Below you'll find defect formation energy and outward shift of the neighbours of 10 selenium vacancies, as calculated with PET-OMat-S+D3(BJ) in UPET.

```
crystal     crystal structure                                                                defect  defect formation energy (eV)  mean outward shift of neighbours (Å)
Sb2Se3                   Pnma                            Se vacancy (2-fold site), cell of 39 atoms                           1.2                                 -0.16
Sn2Se3S                  P3m1                            Se vacancy (site 2 of 3), cell of 23 atoms                           1.4                                  0.03
GaInSe2                     –                    Se vacancy (next to 3 In), sheet, cell of 35 atoms                           1.8                                 -0.30
TiSn3Se4S4               P3m1                            Se vacancy (site 3 of 4), cell of 47 atoms                           2.0                                  0.25
BiSbTe2Se                 R3m                            Se vacancy (6-fold site), cell of 29 atoms                           2.2                                 -0.17
Al2SeS                      –                                   Se vacancy, sheet, cell of 35 atoms                           2.8                                 -0.28
WSe2                 P6_3/mmc  Se vacancy, −3% biaxial strain in the (0001) plane, cell of 23 atoms                           3.0                                 -0.06
Ga3InSe4                 P3m1                            Se vacancy (site 4 of 4), cell of 31 atoms                           3.0                                 -0.25
WSeS                       Pm                            Se vacancy (site 2 of 4), cell of 23 atoms                           3.2                                 -0.04
WMoSe4                  P-6m2                            Se vacancy (next to 3 W), cell of 23 atoms                           3.4                                 -0.06
```

For these crystals, knowing the outward shift of the neighbours tells you little about the defect formation energy. The 4 crystals that contain sulfur have a mean outward shift of the neighbours of -0.01 Å, the others one of -0.17 Å. All defects here are neutral, with energies given for atoms exchanged with the pure elements.